The table below lists the Poisson's ratio, longitudinal speed of sound and transverse speed of sound of 13 crystals of space group P4/mmm that contain platinum, all calculated with PET-OMat-S in UPET 0.3.1.

```
crystal	Poisson's ratio	longitudinal speed of sound (km/s)	transverse speed of sound (km/s)
LuGa2Pt	0.3430	3.6	1.74
Zr2CuPt	0.4091	4.1	1.62
Fe6PdPt	0.3701	4.1	1.88
FePdPt2	0.3208	4.3	2.19
CrFePt2	0.1716	4.7	2.99
Fe9CoPt2	0.3359	4.9	2.42
Fe4CoPt5	0.2067	4.9	2.96
MnFeCo2Ni2Pt2	0.2900	4.9	2.67
MnFe6Pt	0.3090	5.0	2.61
Fe5Co2PdPt2	0.3103	5.0	2.61
FeCoNiPt	0.2909	5.0	2.72
Fe5Ni3Pt2	0.2698	5.2	2.92
Al5Ni4Pt	0.3324	5.7	2.87
```

The Poisson's ratio ranges from 0.1716 for CrFePt2 up to 0.4091 for Zr2CuPt. The transverse speed of sound and the Poisson's ratio tend to move in opposite directions: a higher transverse speed of sound mostly goes with a lower Poisson's ratio. One case running against this is Al5Ni4Pt, whose transverse speed of sound (2.87 km/s) exceeds that of MnFe6Pt (2.61 km/s) while its Poisson's ratio (0.3324) is higher than that of MnFe6Pt (0.3090). The 10 crystals that contain iron have a mean Poisson's ratio of 0.2875, the others a mean of 0.3615.